**Crystals of space group P2/m: bulk modulus, minimum optical phonon frequency, shear modulus and mean nearest-neighbour distance**

Set: 9 crystals of space group P2/m. Quantities: bulk modulus, minimum optical phonon frequency, shear modulus and mean nearest-neighbour distance. Source: MACE-MPA-0 calculations in MACE.

| crystal | bulk modulus (GPa) | min. optical phonon at Γ (cm⁻¹) | shear modulus (GPa) | mean nearest-neighbour distance (Å) |
|---|---|---|---|---|
| ZnHgPb6Se8 | 25.32 | -50.83 | 14.57 | 2.78 |
| In3Ni4Ag3 | 86.94 | 29.26 | 22.50 | 2.61 |
| Fe2NiPt | 200.48 | 77.34 | 70.98 | 2.61 |
| Ni5Pd3 | 184.26 | 46.00 | 77.28 | 2.56 |
| GaHgS2Cl | 42.33 | -65.89 | 11.72 | 2.52 |
| Ni5Pt | 218.56 | 94.60 | 92.99 | 2.50 |
| Co5Si3Ge2 | 201.73 | 61.63 | 41.80 | 2.38 |
| Zn2GaAgO4 | 136.47 | -67.37 | 33.43 | 2.03 |
| TiNb3O8 | 217.10 | 52.96 | 73.89 | 2.02 |

The shear modulus spans from 11.72 GPa for GaHgS2Cl to 92.99 GPa for Ni5Pt. In most cases, where the shear modulus is higher, the bulk modulus is higher. Ni5Pd3 goes against this. Its shear modulus is higher than that of Co5Si3Ge2 (77.28 GPa against 41.80 GPa). Yet its bulk modulus is lower (184.26 GPa against 201.73 GPa). Split the table by whether the crystals contain nickel. The 4 that do have a mean shear modulus of 65.94 GPa. The others have 35.08 GPa. Where a frequency below is negative, it is imaginary. In that case the structure does not hold in this form.